**Crystals of space group P-4m2: formation energy, density and mean nearest-neighbour distance**

10 crystals of space group P-4m2 were calculated with PBEsol in VASP. The table gives their formation energy, density and mean nearest-neighbour distance. Mean atomic mass needs no calculation. The formula fixes it.

| crystal | formation energy (eV/atom) | density (g/cm³) | mean atomic mass (u) | mean nearest-neighbour distance (Å) |
|---|---|---|---|---|
| AlIn5Bi6 | 0.0118 | 8.9 | 155 | 3.082 |
| InAu2Sn2Sb | -0.1222 | 9.7 | 145 | 2.879 |
| HgZnTe2 | -0.2615 | 7.0 | 130 | 2.687 |
| NbBiSe4 | -0.3222 | 6.9 | 103 | 2.715 |
| Ni2BiBr | 0.2021 | 8.1 | 102 | 2.434 |
| La3Sc3Tl2C2 | -0.3872 | 7.2 | 98 | 2.555 |
| Ga3AgAs2Te2 | -0.2374 | 5.7 | 90 | 2.545 |
| Fe3Co2Ni7 | -0.0659 | 9.1 | 58 | 2.450 |
| ScTaO4 | -3.1668 | 7.7 | 48 | 2.015 |
| KTiCuN2 | -0.6720 | 3.8 | 36 | 2.164 |

The mean nearest-neighbour distance ranges from 2.015 Å for ScTaO4 to 3.082 Å for AlIn5Bi6. As a rule, the entries with higher mean atomic masses also show larger mean nearest-neighbour distances. Compare Ni2BiBr with Ga3AgAs2Te2: mean atomic mass 102 u and 90 u, mean nearest-neighbour distance 2.434 Å and 2.545 Å. Here the higher mean atomic mass comes with the smaller mean nearest-neighbour distance.